Calculated change in volume per atom, distance to the site's neighbours and substitution energy of point defects in crystals that contain aluminium

Values of change in volume per atom, distance to the site's neighbours and substitution energy are given for 17 point defects in crystals that contain aluminium. They were obtained from PBE calculations run in VASP 6.6.1.

| crystal | crystal structure | defect | change in volume (%) | mean distance to neighbours (Å) | substitution energy (eV) |
|---|---|---|---|---|---|
| Al7As6P | Imm2 | Ge-doped, cell of 28 atoms | 0.761 | 2.528 | 1.679 |
| TiAl6W | C2/m | Ge-doped, cell of 24 atoms | 0.096 | 2.814 | 0.802 |
| Al3Pt2 | P-3m1 | Si-doped, cell of 30 atoms | -0.392 | 2.545 | 0.943 |
| ZnAl4Pd | I222 | Ga-doped, −1.2% biaxial strain in the (100) plane, cell of 24 atoms | 0.162 | 2.657 | 0.148 |
| ZnAl2 | P-3m1 | Mg-doped, −3% biaxial strain in the (0001) plane, cell of 27 atoms | 0.680 | 2.838 | -0.030 |
| Sc2Al2InN5 | R-3m | Cd-doped, cell of 40 atoms | 2.455 | 2.283 | 5.117 |
| AlB2P3 | P3m1 | Zn-doped, cell of 24 atoms | -1.573 | 2.280 | 0.289 |
| Al5GaP3N3 | Cm | Sc-doped, cell of 36 atoms | 1.530 | 2.153 | -1.050 |
| AlGa2Sb3 | P3m1 | Hg-doped, cell of 36 atoms | 0.711 | 2.803 | 0.892 |
| GaAl3N4 | Pmc2_1 | Zn-doped, cell of 32 atoms | 1.052 | 2.027 | 4.454 |
| AlRh | CsCl type | Fe-doped, cell of 32 atoms | -0.843 | 2.536 | 1.217 |
| AlIn2Sb3 | P3m1 | Pb-doped, cell of 24 atoms | 3.005 | 3.014 | 0.686 |
| AlNiCuRu | F-43m | Fe-doped, cell of 32 atoms | 0.169 | 2.551 | -0.328 |
| V2AlC | P6_3/mmc | Mo-doped, cell of 32 atoms | 0.810 | 2.091 | 0.581 |
| TaAlB4 | Pmmm | Pb-doped, cell of 24 atoms | 7.334 | 2.605 | 5.594 |
| Al3CoAg2 | P3m1 | B-doped, cell of 24 atoms | -0.930 | 1.913 | 1.524 |
| GaAlP2 | R3m | Ge-doped, cell of 28 atoms | 0.410 | 2.428 | 2.122 |

- Extremes of substitution energy: maximum 5.594 eV (Pb-doped TaAlB4), minimum -1.050 eV (Sc-doped Al5GaP3N3).
- Within this set, the substitution energy gives no useful indication of the distance to the site's neighbours.
- Mean substitution energy: 2.840 eV for the 3 crystals that contain nitrogen, 1.151 eV for the rest.

Defects: neutral. Reference for exchanged atoms: the pure elements.